Collected below are 12 crystals that contain niobium and their volume per atom, effective electron mass and electronic permittivity, each value the result of an r2SCAN calculation in the unnamed plane-wave code.

| crystal | structure | volume per atom (Å³) | electron mass (mₑ) | electronic relative permittivity |
|---|---|---|---|---|
| Sc2TaNbO8 | P2 | 11.64 | 2.085 | 4.82 |
| TaNbIn2O8 | P2 | 12.09 | 1.257 | 4.66 |
| KNbO3 | R3m | 13.01 | 0.788 | 4.87 |
| Rb2KTa2NbO9 | P3m1 | 13.19 | 0.658 | 4.84 |
| NbBiO4 | P2/c | 13.22 | 1.303 | 6.30 |
| Sr2ScNbO6 | Fm-3m | 13.25 | 0.622 | 4.49 |
| Rb2KTaNb2O9 | P3m1 | 13.32 | 0.809 | 4.80 |
| Ba3Nb2ZnO9 | P-3m1 | 13.76 | 0.931 | 4.72 |
| SrCa3Nb2O9 | P-3m1 | 15.03 | 0.741 | 3.69 |
| Ba2SrCaNb2O9 | P-3m1 | 15.29 | 0.922 | 4.16 |
| BaSrCa2Nb2O9 | P-3m1 | 15.71 | 0.827 | 3.68 |
| Ba3TaNbO8 | R3m | 17.46 | 0.446 | 3.51 |

Where the electronic permittivity is higher, the volume per atom is mostly smaller. NbBiO4 and Sc2TaNbO8 go against this tendency. NbBiO4 has the higher electronic permittivity (6.30 against 4.82), yet its volume per atom is larger than that of Sc2TaNbO8: 13.22 Å³ compared with 11.64 Å³. Looking at electronic permittivity alone, NbBiO4 leads with 6.30, and Ba3TaNbO8 trails with 3.51.